**Computed ionisation energy and minimum direct gap for films that contain tellurium**

Each row of the table is one of 11 films that contain tellurium, and the columns give the ionisation energy and minimum direct gap. These values were obtained by calculation with LDA in SIESTA 5.4.2. The geometry of each crystal comes from an earlier relaxation with PBEsol, a separate method.

```
crystal,crystal structure,film,ionisation energy (eV),minimum direct gap (eV)
MgTe(11-20),wurtzite,11.4 Å,6.04,2.7
ZnTe(10-10),P6_3mc,3.7 Å,5.68,2.1
CdHgTeS(11-20),R3m,4.4 Å,5.67,1.8
RbHfAgTe3(010),P2_1/m,4.2 Å,5.32,1.4
GaTlTe2(101),I4/mcm,7.9 Å,4.90,1.1
PtTeS(11-20),P3m1,3.8 Å,4.82,1.0
Ge3TeSeS(010),Cm,4.0 Å,4.99,1.0
TeSe5(100),C2,10.5 Å,5.86,0.9
Sb4Te5Se(010),Cm,8.5 Å,4.98,0.8
Ag2SnTe3(100),Imm2,4.6 Å,4.90,0.7
GeSnTe2(110),P4/mmm,12.2 Å,4.35,0.5
```

Start by finding the ends of the range. MgTe(11-20) has the largest minimum direct gap in the table, 2.7 eV, and GeSnTe2(110) has the smallest minimum direct gap, 0.5 eV. There is a tendency here, though not a strict law. A larger minimum direct gap generally goes with a higher ionisation energy. The trend breaks for RbHfAgTe3(010) and TeSe5(100): RbHfAgTe3(010) has a larger minimum direct gap (1.4 eV, against 0.9 eV for TeSe5(100)), but the ionisation energy of RbHfAgTe3(010) is lower, at 5.32 eV against 5.86 eV. A second case worth looking at involves PtTeS(11-20) and Sb4Te5Se(010). Here PtTeS(11-20) has the larger minimum direct gap, with 1.0 eV against 0.8 eV for Sb4Te5Se(010). Its ionisation energy, however, is lower, at 4.82 eV compared with 4.98 eV for Sb4Te5Se(010).